On the density of states near the Fermi level and Fermi velocity of crystals of space group Cmmm

Calculations with Quantum ESPRESSO 7.5 at the PBE level furnish the density of states near the Fermi level and Fermi velocity of the 15 crystals of space group Cmmm collected in the following table. The calculations start from structures that had been relaxed with PBEsol. The mean atomic mass depends only on the formula and is therefore not a calculated quantity.

<table>
<tr><th>crystal</th><th>mean atomic mass (u)</th><th>DOS within 0.2 eV of the Fermi level (states/eV per atom)</th><th>mean Fermi velocity (×10⁵ m/s)</th></tr>
<tr><td>NbW</td><td>138</td><td>0.61</td><td>7.660</td></tr>
<tr><td>AgRu</td><td>104</td><td>1.07</td><td>4.371</td></tr>
<tr><td>TiTa</td><td>114</td><td>1.73</td><td>3.603</td></tr>
<tr><td>NbFe</td><td>74</td><td>0.79</td><td>4.945</td></tr>
<tr><td>WMo3</td><td>118</td><td>0.60</td><td>7.229</td></tr>
<tr><td>AgRu3</td><td>103</td><td>1.35</td><td>3.516</td></tr>
<tr><td>WMo</td><td>140</td><td>0.53</td><td>7.765</td></tr>
<tr><td>FeCo</td><td>57</td><td>0.83</td><td>3.791</td></tr>
<tr><td>CoRu</td><td>80</td><td>1.54</td><td>3.383</td></tr>
<tr><td>Ni3Ag</td><td>71</td><td>1.44</td><td>2.228</td></tr>
<tr><td>NbMn</td><td>74</td><td>1.09</td><td>3.937</td></tr>
<tr><td>AgIr3</td><td>171</td><td>1.54</td><td>3.227</td></tr>
<tr><td>TaNb</td><td>137</td><td>1.38</td><td>5.433</td></tr>
<tr><td>CoAg</td><td>83</td><td>1.11</td><td>3.145</td></tr>
<tr><td>HfTa3</td><td>180</td><td>1.47</td><td>3.754</td></tr>
</table>

The extremes of density of states near the Fermi level are found in TiTa (1.73 states/eV per atom) and WMo (0.53 states/eV per atom). The density of states near the Fermi level and the Fermi velocity broadly move in opposite directions: where the one is higher, the other is usually lower. Compare TiTa with Ni3Ag. With 1.73 states/eV per atom against 1.44 states/eV per atom, TiTa has a higher density of states near the Fermi level, yet its Fermi velocity of 3.603 ×10⁵ m/s is higher than the 2.228 ×10⁵ m/s of Ni3Ag. Likewise, TaNb has a higher density of states near the Fermi level than FeCo (1.38 states/eV per atom and 0.83 states/eV per atom respectively), but the Fermi velocity of TaNb, at 5.433 ×10⁵ m/s, is higher than that of FeCo, at 3.791 ×10⁵ m/s. If one separates the 3 crystals that contain tungsten from the others, the mean density of states near the Fermi level is 0.58 states/eV per atom in the first group and 1.28 states/eV per atom in the second.